We calculated surface energy and mean nearest-neighbour distance for 12 films that contain carbon. The method was PET-OMAD-S. The program was UPET 0.3.1. The results are listed below.

| crystal | crystal structure | film | surface energy (J/m²) | mean nearest-neighbour distance (Å) |
|---|---|---|---|---|
| TiNbC2(10-10) | R-3m | 5.4 Å | 3.93 | 2.02 |
| V2AlC(10-10) | P6_3/mmc | 10.0 Å | 3.18 | 2.15 |
| Nb2C(11-20) | CdI2 type | 7.8 Å | 3.05 | 2.11 |
| Nb2CN(100) | Imm2 | 7.4 Å | 2.82 | 2.12 |
| Hf6C5(110) | C2/m | 4.7 Å | 2.67 | 2.14 |
| Si3SnC4(11-20) | R3m | 6.4 Å | 2.21 | 1.85 |
| SiC7(11-20) | P3m1 | 6.6 Å | 2.05 | 1.52 |
| Nb2SbC(11-20) | P6_3/mmc | 6.6 Å | 2.03 | 2.31 |
| Si5Ge2C3(100) | C2 | 11.4 Å | 1.84 | 2.00 |
| Ti2CN(010) | Cmmm | 10.6 Å | 1.70 | 2.07 |
| SiGe4C3(11-20) | P3m1 | 5.0 Å | 1.08 | 1.89 |
| Si2Ge3C(11-20) | P3m1 | 9.3 Å | 0.91 | 2.17 |

- In this table, mean nearest-neighbour distance and surface energy show no clear relation.
- The 3 crystals that contain germanium have a mean surface energy of 1.28 J/m². The others have a mean of 2.63 J/m².
- The surface energy ranges from 0.91 J/m² for Si2Ge3C(11-20) to 3.93 J/m² for TiNbC2(10-10).